We calculated the band gap, ionisation energy and electron affinity of 8 films with (10-10) faces with PBEsol, using VASP, and collect the results in the table below.

| crystal | crystal structure | film | band gap (eV) | ionisation energy (eV) | electron affinity (eV) |
|---|---|---|---|---|---|
| Sc2Al3InN6(10-10) | P31m | 4.9 Å | 1.620 | 4.4 | 2.760 |
| Y2Sc4Ga3N9(10-10) | – | 8 Å, Y at the surface | 0.941 | 4.3 | 3.351 |
| Zn3TeSe2(10-10) | – | 10 Å, Te at the surface | 1.096 | 4.8 | 3.746 |
| NaLaTe2(10-10) | R-3m | 4.0 Å | 0.572 | 4.5 | 3.888 |
| Ga4BN5(10-10) | – | 14 Å, B at the surface | 1.885 | 5.9 | 4.028 |
| In3Sb2As(10-10) | – | 12 Å, As at the surface | 0.506 | 4.8 | 4.305 |
| Zn2TeO(10-10) | – | 7 Å, O at the surface | 1.065 | 5.4 | 4.348 |
| BP(10-10) | – | 8 Å, B at the surface | 0.600 | 5.1 | 4.511 |

A larger electron affinity is, for most of the crystals, accompanied by a higher ionisation energy. Comparing BP(10-10) and Ga4BN5(10-10) shows a deviation from this behaviour, since BP(10-10) combines a larger electron affinity (4.511 eV against 4.028 eV) with an ionisation energy that is lower (5.1 eV against 5.9 eV). With an electron affinity of 4.511 eV, BP(10-10) stands at the upper end of the range, while Sc2Al3InN6(10-10), at 2.760 eV, marks the lower end.